Substitution energy and change in volume per atom for point defects in crystals that contain silicon

Calculated values (SevenNet-l3i5, SevenNet 0.13.0) of the substitution energy and change in volume per atom are tabulated for 19 point defects in crystals that contain silicon.

| crystal | crystal structure | defect | substitution energy (eV) | change in volume (%) |
|---|---|---|---|---|
| Si3Sn3N8 | P-6 | In-doped, cell of 28 atoms | 3.795 | 4.19 |
| CoNiSi4 | Pmmn | Sb-doped, cell of 24 atoms | 1.615 | 4.03 |
| Si3SnC4 | P3m1 | P-doped, cell of 32 atoms | 1.554 | 2.90 |
| Si5SnC6 | P3m1 | P-doped, cell of 36 atoms | 0.607 | 2.53 |
| Ni2Si3 | P6_3/mmc | Al-doped, cell of 30 atoms | 1.667 | 2.38 |
| WSiC2 | P3m1 | In-doped, cell of 32 atoms | 2.462 | 2.12 |
| SiGe6 | R-3m | Bi-doped, cell of 42 atoms | 0.865 | 1.72 |
| W3MoSi8 | Pmmm | Ge-doped, cell of 24 atoms | 0.720 | 0.95 |
| Ge2SiN4 | I-42d | Ga-doped, cell of 28 atoms | 0.259 | 0.90 |
| Nb3Si | Pm-3n | As-doped, cell of 32 atoms | -0.013 | 0.30 |
| ThOs2Si2 | I4/mmm | Ru-doped, cell of 25 atoms | -0.459 | -0.04 |
| Si3Ge | P3m1 | P-doped, cell of 36 atoms | 0.173 | -0.16 |
| W2MoSi6 | C2/m | Ni-doped, cell of 45 atoms | 0.795 | -0.22 |
| Si7Ge | R-3m | As-doped, +0.8% biaxial strain in the (0001) plane, cell of 32 atoms | -0.169 | -0.35 |
| SiC | wurtzite | P-doped, cell of 36 atoms | 0.919 | -0.36 |
| SiGe3 | P3m1 | P-doped, cell of 32 atoms | 0.114 | -0.46 |
| TiVSi4 | P2_1/m | Cr-doped, cell of 24 atoms | 0.536 | -0.67 |
| Cu2HgSiTe4 | I-42m | Se-doped, cell of 32 atoms | -0.224 | -1.26 |
| Pt2Si | P31m | Ni-doped, cell of 27 atoms | 0.173 | -1.27 |

The substitution energy and the change in volume per atom tend to increase together. P-doped SiC and Ga-doped Ge2SiN4 run against this. P-doped SiC has the higher substitution energy (0.919 eV against 0.259 eV), but its change in volume per atom, -0.36 %, is smaller than the 0.90 % of Ga-doped Ge2SiN4. Only neutral defects were considered, and atoms were taken as exchanged with the pure elements.